### Films that contain antimony: minimum direct gap, surface energy and electron affinity

Below are PBEsol results for 16 films that contain antimony. The calculations were run in Quantum ESPRESSO and give the minimum direct gap, surface energy and electron affinity of each crystal.

| crystal | crystal structure | film | minimum direct gap (eV) | surface energy (J/m²) | electron affinity (eV) |
|---|---|---|---|---|---|
| CaZn2Sb2(11-20) | P-3m1 | 8.8 Å | 0.791 | 0.54 | 3.294 |
| In5SbAs2P2(100) | I-4m2 | 4.3 Å | 1.074 | 0.47 | 3.748 |
| GaInSbAs(11-20) | R3m | 4.3 Å | 1.476 | 0.45 | 3.774 |
| GaIn4Sb3As2(11-20) | R3m | 8.9 Å | 0.781 | 0.44 | 3.913 |
| Ga2InSb3(100) | Imm2 | 8.8 Å | 0.684 | 0.49 | 3.977 |
| AlGaSbP(11-20) | P3m1 | 12.3 Å | 0.676 | 0.44 | 4.069 |
| Li2TaSbO6(11-20) | R-3 | 5.2 Å | 2.629 | 1.09 | 4.075 |
| AlGa2Sb3(010) | Imm2 | 13.0 Å | 1.019 | 0.54 | 4.135 |
| Bi3SbTe5Se(010) | Cm | 8.6 Å | 0.744 | 0.42 | 4.184 |
| Al3GaSb4(11-20) | R3m | 8.7 Å | 1.088 | 0.61 | 4.196 |
| Al3GaSb3P(010) | Cm | 10.6 Å | 0.835 | 0.61 | 4.432 |
| In5SbAs4(100) | I-4m2 | 6.6 Å | 0.656 | 0.55 | 4.541 |
| AlIn2Sb2P(11-20) | P3m1 | 6.5 Å | 0.418 | 0.43 | 4.618 |
| In5SbP4(11-20) | R3m | 6.4 Å | 0.525 | 0.61 | 4.619 |
| CaSb2O6(11-20) | P-31m | 5.3 Å | 1.883 | 1.29 | 5.416 |
| Li2NbSbO6(010) | Amm2 | 10.0 Å | 1.375 | 0.15 | 6.191 |

Of all crystals listed, Li2NbSbO6(010) has the largest electron affinity (6.191 eV). CaZn2Sb2(11-20) has the smallest electron affinity (3.294 eV). Electron affinity and surface energy show no clear relation in this table. In electron affinity, AlGaSbP(11-20) and Li2TaSbO6(11-20) are almost the same, with 4.069 eV and 4.075 eV. In surface energy, they differ markedly, with 0.44 J/m² and 1.09 J/m². Splitting the table helps here. The 3 crystals that contain oxygen average 5.227 eV in electron affinity, and the rest average 4.115 eV.